# Crystals that contain tin and their band gaps

For 12 crystals that contain tin I have computed the band gaps with HSE06, using VASP 6.6.1. The results are collected in the table below. The geometries come from an earlier relaxation with PBE. The column of mean atomic masses stands apart from the others: its values follow from the composition alone.

\begin{tabular}{lrr}
\hline
crystal & mean atomic mass (u) & band gap (eV) \\
\hline
GeSn (wurtzite) & 95.7 & 0.000 \\
SnPbTe2 (P4/mmm) & 145.3 & 0.462 \\
RbTlSn2I6 (P4/mmm) & 128.9 & 0.953 \\
K2SnPbICl5 (Pmmm) & 70.8 & 1.808 \\
Rb2Sn2O3 (R-3m) & 65.2 & 1.904 \\
Ti2SnPbO6 (P4mm) & 51.8 & 2.259 \\
NaSn2BiO6 (P4mm) & 56.5 & 2.721 \\
GeSnO4 (P2/c) & 42.6 & 2.952 \\
Zn2SiSnO6 (Cm) & 37.4 & 3.558 \\
K2SnCl6 (P4/mnc) & 45.5 & 3.995 \\
Sr2TiSnO6 (P4mm) & 43.8 & 4.312 \\
SnSiO4 (C222\_1) & 35.1 & 4.746 \\
\hline
\end{tabular}

There is a tendency, though not a strict one, for the band gap to decrease as the mean atomic mass increases. Consider K2SnCl6 and GeSnO4. The mean atomic mass is 45.5 u for K2SnCl6 and 42.6 u for GeSnO4, so K2SnCl6 has the higher mean atomic mass. Its band gap, however, is larger: 3.995 eV, as against 2.952 eV. Of the crystals in the table, SnSiO4 has the largest band gap, 4.746 eV, and GeSn the smallest, 0.000 eV.